### Computed density and mean nearest-neighbour distance of crystals that contain arsenic

Below are the density and mean nearest-neighbour distance of 17 crystals that contain arsenic. These were computed, not measured. We used PET-OMAD-S as run in UPET 0.3.1. No calculation was needed for the mean atomic mass. The formula fixed it.

```
crystal,mean atomic mass (u),density (g/cm³),mean nearest-neighbour distance (Å)
Al5SbAsP3 (R3m),42.45,3.1,2.4088
Al6Sb2As3P (Cm),55.10,3.8,2.4657
GaAl3As4 (Pm-3m),56.29,5.1,2.6289
Al2SbAs (P3m1),62.66,4.0,2.5198
Sr2AsH (P4/mmm),62.79,4.1,2.6935
ScAl2InAs4 (P3m1),64.18,4.2,2.5154
AlGa7As8 (Cm),69.65,5.1,2.4528
Ga3In2As3P2 (Imm2),72.55,5.1,2.4556
Al2GaInSbAs3 (Pm),73.13,4.7,2.5204
GaIn3As2P2 (Cm),78.25,5.1,2.4781
NaSn2As2 (R-3m),82.05,5.3,2.7627
K4AgAuSbAs (Cm),82.24,4.4,2.9814
AlIn3As4 (Cm),83.89,5.2,2.5452
GaIn4As4P (I-4m2),85.97,5.4,2.5632
InAs (wurtzite),94.87,5.6,2.6365
Ag5AsBr2 (R-3m),96.76,7.3,2.6965
TaAs (NiAs type),127.94,12.4,2.6095
```

Mean atomic mass and density tended to rise together. A higher mean atomic mass usually came with a higher density. The tendency failed for K4AgAuSbAs and GaAl3As4. K4AgAuSbAs had a higher mean atomic mass (82.24 u against 56.29 u). But its density of 4.4 g/cm³ was lower than the 5.1 g/cm³ of GaAl3As4. The volume per atom of K4AgAuSbAs was 30.8 Å³. For GaAl3As4 it was 18.2 Å³. That difference explained the result. K4AgAuSbAs had the heavier atoms but was still the less dense of the two, because density is mass per atom over volume per atom. The highest density belonged to TaAs. It came to 12.4 g/cm³. The lowest belonged to Al5SbAsP3, at 3.1 g/cm³.